### A table of volume per atom and minimum direct gap for crystals that contain fluorine

For this part of the report we calculated the volume per atom and minimum direct gap of 11 crystals that contain fluorine using rSCAN in GPAW, and the results are collected in the table. We did not need any calculation for the mean atomic mass, because it comes straight from the formula.

```
crystal,structure,volume per atom (Å³),mean atomic mass (u),minimum direct gap (eV)
ScAgF4,R-3m,12.9,38,2.98
Cs2IF,P4/mbm,41.5,103,3.69
Cs2ClF,P4/mbm,32.0,80,5.45
RbZnF3,cubic perovskite,13.7,42,6.26
KZnF3,cubic perovskite,13.2,32,6.64
LiScF4,R-3m,11.0,21,6.65
BaF2,fluorite,19.9,58,7.42
RbCaF3,cubic perovskite,17.5,37,7.54
SrF2,fluorite,16.1,42,7.69
CaF2,fluorite,13.2,26,8.31
RbMgF3,cubic perovskite,13.3,33,8.49
```

When we compare the mean atomic mass with the volume per atom, we see that a higher mean atomic mass usually comes with a larger volume per atom. This does not hold for ScAgF4 and RbMgF3, though: the mean atomic mass of ScAgF4 is higher (38 u compared with 33 u), yet its volume per atom is smaller than that of RbMgF3 (12.9 Å³ compared with 13.3 Å³). The volume per atom rises steadily along CaF2 13.2 Å³, SrF2 16.1 Å³, BaF2 19.9 Å³, where one element moves down its group of the periodic table. The volume per atom ranges from 11.0 Å³ for LiScF4 up to 41.5 Å³ for Cs2IF.